Computed minimum direct gaps for a set of crystals that contain aluminium

We calculate the minimum direct gaps of 13 crystals that contain aluminium with HSE06, using VASP 6.6.1, and collect the results in the table below. All calculations use geometries relaxed beforehand with PBEsol. Unlike the other columns, the mean atomic mass comes from the chemical formula, not from a calculation.

| crystal | mean atomic mass (u) | minimum direct gap (eV) |
|---|---|---|
| AlGa2Sb3 (Imm2) | 88.6 | 1.3 |
| AlGaSbAs (Pmm2) | 73.3 | 1.0 |
| Al2GaAs3 (P3m1) | 58.1 | 2.0 |
| Al2In3P5 (I-4m2) | 55.3 | 2.1 |
| AlInP2 (P3m1) | 50.9 | 2.5 |
| Al2GaInN4 (P-42m) | 36.8 | 3.2 |
| Sc3Al2InN6 (P3m1) | 32.3 | 2.8 |
| YScAl2N4 (Pm) | 30.5 | 3.9 |
| YScAl2N4 (Pmm2) | 30.5 | 2.0 |
| YScAl2O6 (R3) | 28.4 | 6.7 |
| Al2BP3 (I-4m2) | 26.3 | 1.8 |
| Sc3AlO6 (R3) | 25.8 | 6.5 |
| YAl5N6 (P3m1) | 25.7 | 3.8 |

In general, a larger minimum direct gap goes with a lower mean atomic mass in this table. Al2GaInN4 does not fit this tendency: its minimum direct gap is larger than that of Al2BP3 (3.2 eV against 1.8 eV), yet its mean atomic mass is higher, 36.8 u against 26.3 u. Split the table into the 5 crystals that contain scandium and the rest. The mean minimum direct gap is 4.4 eV in the first group and 2.2 eV in the second.